Calculations with PW91 in GPAW provided the mean nearest-neighbour distance, in-plane Young's modulus and electron affinity of 13 single layers, which are presented in the following table.

| crystal | mean nearest-neighbour distance (Å) | in-plane Young's modulus (N/m) | electron affinity (eV) |
|---|---|---|---|
| GeI2 | 3.032 | 23.1 | 3.919 |
| WSe2 | 2.548 | 114.7 | 3.634 |
| PbO2 | 2.229 | 75.5 | 6.830 |
| WTe2 | 2.737 | 86.2 | 3.706 |
| PtTe2 | 2.703 | 60.5 | 4.097 |
| PtSe2 | 2.530 | 66.3 | 4.433 |
| MoSe2 | 2.542 | 102.6 | 3.975 |
| CaI2 | 3.159 | 17.1 | 2.873 |
| PtS2 | 2.404 | 80.2 | 4.686 |
| WS2 | 2.420 | 137.6 | 3.991 |
| PtO2 | 2.046 | 134.0 | 5.368 |
| MoS2 | 2.414 | 122.5 | 4.378 |
| CdI2 | 3.028 | 20.8 | 3.978 |

On the whole, a larger electron affinity is accompanied by a smaller mean nearest-neighbour distance. One departure from the trend concerns CdI2 and WSe2. With 3.978 eV against 3.634 eV, CdI2 has the larger electron affinity, but its mean nearest-neighbour distance (3.028 Å) is larger than that of WSe2 (2.548 Å). GeI2 and WS2 have nearly the same electron affinity (3.919 eV and 3.991 eV), yet their mean nearest-neighbour distance values differ clearly, at 3.032 Å against 2.420 Å.